For this table we took 15 crystals of three elements and ran LDA calculations in SIESTA 5.4.2 to get their minimum direct gap and effective electron mass. The geometries came from an earlier relaxation with PBEsol. Mean atomic mass was taken straight from the formula rather than from the calculations.

| crystal | structure | mean atomic mass (u) | minimum direct gap (eV) | electron mass (mₑ) |
|---|---|---|---|---|
| ScAl3O6 | R3 | 22 | 5.204 | 2.39 |
| Sc3GaO6 | R3 | 30 | 4.298 | 1.70 |
| ScTaO4 | P2_1 | 48 | 3.069 | 1.89 |
| AlBN2 | P-4m2 | 16 | 2.981 | 0.43 |
| TaAlO4 | P2_1 | 45 | 2.958 | 2.22 |
| Hf3SnO8 | Amm2 | 65 | 2.912 | 0.53 |
| Sc2BN3 | P6_3mc | 24 | 2.799 | 0.42 |
| SiGeO4 | P2_1/c | 27 | 2.793 | 0.38 |
| MgTa2O6 | Cmmm | 54 | 2.445 | 0.92 |
| AlIn3O6 | R3 | 47 | 1.789 | 0.20 |
| MgZn3Te4 | P6_3mc | 91 | 1.460 | 0.11 |
| Si3SnC4 | Amm2 | 31 | 1.289 | 0.29 |
| AuBiO3 | Ama2 | 91 | 1.055 | 1.12 |
| Ge3Sn3N8 | P-6 | 49 | 0.813 | 0.17 |
| Al4GaSb5 | R3m | 79 | 0.602 | 0.06 |

For effective electron mass, the range ran from 0.06 mₑ for Al4GaSb5 up to 2.39 mₑ for ScAl3O6. We saw effective electron mass follow minimum direct gap in the main, so that a larger minimum direct gap usually went with a larger effective electron mass. One exception was SiGeO4 against AuBiO3. SiGeO4 had the larger minimum direct gap (2.793 eV against 1.055 eV), yet its effective electron mass was smaller, 0.38 mₑ against 1.12 mₑ. We grouped together the 3 crystals that contain tantalum. Their effective electron mass averaged 1.68 mₑ, while the other crystals averaged 0.65 mₑ. AlBN2 had a minimum direct gap of 2.981 eV and TaAlO4 one of 2.958 eV, nearly equal, yet the effective electron mass of AlBN2 was 0.43 mₑ and that of TaAlO4 was 2.22 mₑ.